The table lists 11 films that contain tin with their mean nearest-neighbour distance and surface energy. All values were calculated with PBEsol in VASP 6.6.1.

| crystal | crystal structure | film | mean nearest-neighbour distance (Å) | surface energy (J/m²) |
|---|---|---|---|---|
| GeSnO4(100) | I-4m2 | 5.8 Å | 1.8855 | 0.86 |
| InPtSn(010) | Pmmn | 6.8 Å | 2.7215 | 0.91 |
| Li2AuSn(110) | F-43m | 4.6 Å | 2.6851 | 0.73 |
| Ge2SnN4(010) | P2_1/m | 6.4 Å | 1.8223 | 1.77 |
| SnP(110) | I4mm | 10.8 Å | 2.6199 | 0.60 |
| AuSn4(110) | Ccce | 11.5 Å | 2.7969 | 0.57 |
| Na2HgSn(110) | F-43m | 5.1 Å | 2.9693 | 0.33 |
| SnPb2Te2Se(100) | Imm2 | 6.7 Å | 2.9810 | 0.50 |
| Ti3Sn2Sb2(100) | C2/m | 13.1 Å | 2.7551 | 1.56 |
| Ni3Sn(0001) | P6_3/mmc | 8.4 Å | 2.5107 | 1.66 |
| OsSnS(100) | Pmn2_1 | 6.1 Å | 2.3634 | 1.52 |

The highest surface energy belongs to Ge2SnN4(010), at 1.77 J/m². The lowest belongs to Na2HgSn(110), at 0.33 J/m². As a tendency, the mean nearest-neighbour distance is smaller in crystals whose surface energy is higher. Ti3Sn2Sb2(100) and GeSnO4(100) break the tendency. With 1.56 J/m², Ti3Sn2Sb2(100) has a higher surface energy than GeSnO4(100), which has 0.86 J/m². Yet the mean nearest-neighbour distance of Ti3Sn2Sb2(100), 2.7551 Å, is larger than that of GeSnO4(100), 1.8855 Å. InPtSn(010) and SnP(110) also break the trend. InPtSn(010) has the higher surface energy (0.91 J/m² against 0.60 J/m²), but its mean nearest-neighbour distance is larger (2.7215 Å against 2.6199 Å).